**Computed work function, surface energy and mean nearest-neighbour distance of some films that contain platinum**

For 12 films that contain platinum, the following table gives the work function, surface energy and mean nearest-neighbour distance. All values were calculated with r2SCAN, using VASP 6.6.1.

| crystal | crystal structure | film | work function (eV) | surface energy (J/m²) | mean nearest-neighbour distance (Å) |
|---|---|---|---|---|---|
| PtO2(001) | Pnnm | 6.3 Å | 5.758 | 2.6 | 1.9515 |
| PdPt(110) | P4/mmm | 9.7 Å | 5.369 | 1.9 | 2.7299 |
| AuPt(11-20) | WC type | 7.0 Å | 5.072 | 1.5 | 2.6637 |
| Cu3Pt(111) | Cu3Au type | 10.6 Å | 5.017 | 1.6 | 2.5829 |
| PtRu(100) | Pmn2_1 | 6.8 Å | 4.911 | 2.6 | 2.5670 |
| CoPtSiGe(100) | Pmn2_1 | 5.2 Å | 4.823 | 1.8 | 2.2962 |
| PdPtSi2(010) | Pmc2_1 | 18.0 Å | 4.815 | 2.1 | 2.4088 |
| Al3CuPt(11-20) | P3m1 | 8.4 Å | 4.740 | 1.3 | 2.4798 |
| MnPt(101) | P4/mmm | 8.9 Å | 4.627 | 1.5 | 2.6570 |
| AgPtBi2(10-10) | P-3m1 | 11.5 Å | 4.144 | 0.6 | 2.8035 |
| YPtBi(110) | half-Heusler | 7.2 Å | 3.712 | 1.1 | 2.8263 |
| BaPt(11-20) | NiAs type | 12.5 Å | 2.505 | 0.7 | 2.9199 |

Of all the crystals listed, PtO2(001) has the largest work function (5.758 eV) and BaPt(11-20) the smallest (2.505 eV). By and large, work function and surface energy rise together in this table, with a larger work function usually meaning a higher surface energy.

The tendency has exceptions. One is AuPt(11-20), which has a larger work function than PdPtSi2(010) (5.072 eV against 4.815 eV) but a surface energy of 1.5 J/m², lower than the 2.1 J/m² of PdPtSi2(010). Likewise, PdPt(110) and PtRu(100) do not follow the pattern. The work function of PdPt(110) is larger than that of PtRu(100) (5.369 eV and 4.911 eV respectively), whereas its surface energy is lower (1.9 J/m² against 2.6 J/m²).